Table of change in volume per atom and distance to the site's neighbours for point defects in crystals that contain oxygen

The values below were calculated, not measured. They cover change in volume per atom and distance to the site's neighbours for 11 point defects in crystals that contain oxygen and were obtained with LDA in Quantum ESPRESSO.

| crystal | crystal structure | defect | change in volume (%) | mean distance to neighbours (Å) |
|---|---|---|---|---|
| Na2SO4 | Fddd | 16.7% V | 2.1 | 1.70 |
| SiGeO4 | Cmmm | 25% Ga, −2.25% biaxial strain in the (001) plane | 0.4 | 1.90 |
| GeO2 | P4_2/mnm | B-doped, cell of 24 atoms | -0.1 | 1.96 |
| NiO2 | CdI2 type | Pt-doped, cell of 27 atoms | 2.8 | 1.97 |
| Al2O3 | C2/m | Zr-doped, cell of 30 atoms | 2.9 | 2.02 |
| CdO | rock salt | Cr-doped, cell of 32 atoms | -1.0 | 2.03 |
| HfTi3O8 | P2/m | 12.5% N | 1.6 | 2.07 |
| SnSiO4 | Cmmm | Sb-doped, cell of 24 atoms | 1.8 | 2.07 |
| ScTaO4 | I-4m2 | 25% F | 3.8 | 2.13 |
| BaSrCuBrO2 | R3m | La-doped, cell of 24 atoms | -2.0 | 2.23 |
| SrO | rock salt | P-doped, cell of 32 atoms | 4.3 | 2.75 |

The distance to the site's neighbours ranged from 1.70 Å for Na2SO4 with 16.7% V to 2.75 Å for P-doped SrO. In this set, change in volume per atom and distance to the site's neighbours appeared unrelated.